### Results for point defects in crystals that contain tin: density of states near the Fermi level and distance to the site's neighbours

For 10 point defects in crystals that contain tin, the density of states near the Fermi level and distance to the site's neighbours were calculated with PBEsol using Quantum ESPRESSO. The results are tabulated below.

| crystal | crystal structure | defect | DOS within 0.4 eV of the Fermi level (states/eV per atom) | mean distance to neighbours (Å) |
|---|---|---|---|---|
| Sn | I4_1/amd | 12.5% Pb | 0.502 | 3.159 |
| Ti2Sn | P6_3/mmc | 25% In | 0.942 | 2.917 |
| CuAuSn2 | P3m1 | 16.7% Pb | 0.335 | 2.812 |
| Ca2Ge2Sn | P4/mbm | 25% Sb | 0.348 | 2.663 |
| SiGe2Sn3 | Imm2 | 10% As | 0.160 | 2.634 |
| Si7Sn3 | I-4m2 | 16.7% Al | 0.144 | 2.630 |
| Ge5Sn3 | Pmc2_1 | 5% As | 0.139 | 2.606 |
| CuSn | NiAs type | Co-doped, cell of 32 atoms | 0.329 | 2.570 |
| Si5Sn | P-3m1 | 2.5% P | 0.134 | 2.379 |
| SnC | P3m1 | 8.33% N | 0.146 | 1.522 |

The distance to the site's neighbours was largest for Sn with 12.5% Pb, with 3.159 Å, and smallest for SnC with 8.33% N, with 1.522 Å. A higher density of states near the Fermi level tended to go with a larger distance to the site's neighbours.

Co-doped CuSn (density of states near the Fermi level 0.329 states/eV per atom, distance to the site's neighbours 2.570 Å) and Si7Sn3 with 16.7% Al (density of states near the Fermi level 0.144 states/eV per atom, distance to the site's neighbours 2.630 Å) did not fit: the crystal with the higher density of states near the Fermi level had the smaller distance to the site's neighbours. The density of states near the Fermi level hardly differed between Si7Sn3 with 16.7% Al (0.144 states/eV per atom) and SnC with 8.33% N (0.146 states/eV per atom), while the distance to the site's neighbours did: 2.630 Å against 1.522 Å.